Table of defect formation energy and density of states near the Fermi level for point defects in crystals that contain hafnium

Values of defect formation energy and density of states near the Fermi level for 8 point defects in crystals that contain hafnium follow. They were calculated with r2SCAN in VASP.

| crystal | crystal structure | defect | defect formation energy (eV) | DOS within 0.4 eV of the Fermi level (states/eV per atom) |
|---|---|---|---|---|
| Hf5N5O2 | C2/m | O vacancy, cell of 35 atoms | 6.7 | 0.1 |
| HfB2 | P6/mmm | B interstitial, cell of 25 atoms | 8.7 | 0.1 |
| ZrHfCN | R3m | C vacancy, cell of 27 atoms | 2.3 | 0.3 |
| Hf2PtIrSi2 | Pmc2_1 | Si interstitial, cell of 25 atoms | 4.3 | 0.3 |
| HfPtSi2 | Pmn2_1 | Pt vacancy, cell of 31 atoms | 2.0 | 0.3 |
| HfCoNiSi2 | C2/m | Co-on-Hf antisite, cell of 30 atoms | 3.4 | 0.5 |
| Hf4Al3 | P6/mmm | Hf vacancy (15-fold site), cell of 27 atoms | 3.5 | 0.6 |
| ZrHfV4 | F-43m | V vacancy, cell of 23 atoms | 1.9 | 1.7 |

The B interstitial in HfB2 has the highest defect formation energy (8.7 eV), the V vacancy in ZrHfV4 the lowest defect formation energy (1.9 eV). As the defect formation energy rises, the density of states near the Fermi level mostly falls. Compared with the Pt vacancy in HfPtSi2, the Hf vacancy in Hf4Al3 has the higher defect formation energy (3.5 eV against 2.0 eV), yet its density of states near the Fermi level of 0.6 states/eV per atom is higher than the 0.3 states/eV per atom of the Pt vacancy in HfPtSi2.